Films that contain chlorine: ionisation energy, band gap, mean nearest-neighbour distance and electron affinity

The table below lists the ionisation energy, band gap, mean nearest-neighbour distance and electron affinity of 9 films that contain chlorine, all of which were calculated with PBEsol in GPAW 26.7.0.

```
crystal         crystal structure                     film  ionisation energy (eV)  band gap (eV)  mean nearest-neighbour distance (Å)  electron affinity (eV)
SrCl2(010)                      –  13 Å, Cl at the surface                    7.53            5.0                               2.8329                   2.497
KCl(001)                rock salt                    6.2 Å                    6.25            5.0                               3.0834                   1.233
BaCl2(001)                   Pnma                   18.7 Å                    6.56            5.0                               3.0543                   1.561
RbK2Cl3(010)                 Immm                   12.7 Å                    6.16            4.9                               3.1308                   1.218
CsICl2(10-10)                R-3m                    3.6 Å                    6.62            2.9                               2.7322                   3.728
Rb2SnCl6(111)               Fm-3m                    5.8 Å                    6.92            2.9                               2.6509                   4.043
LiAgCl2(11-20)                R3m                    6.0 Å                    6.42            2.9                               2.3582                   3.566
Rb2TiCl6(111)               Fm-3m                   11.4 Å                    6.66            2.2                               2.5760                   4.452
TlBiCl4(010)                 Cmmm                   20.2 Å                    6.51            1.7                               2.7673                   4.852
```

In most cases, the crystals with a larger mean nearest-neighbour distance are the ones whose electron affinity is smaller, so the two properties tend to change in opposite directions. Not all crystals fit this pattern, as the case of TlBiCl4(010) and LiAgCl2(11-20) shows: the mean nearest-neighbour distance of TlBiCl4(010) is larger (2.7673 Å against 2.3582 Å), while its electron affinity is larger (4.852 eV against 3.566 eV).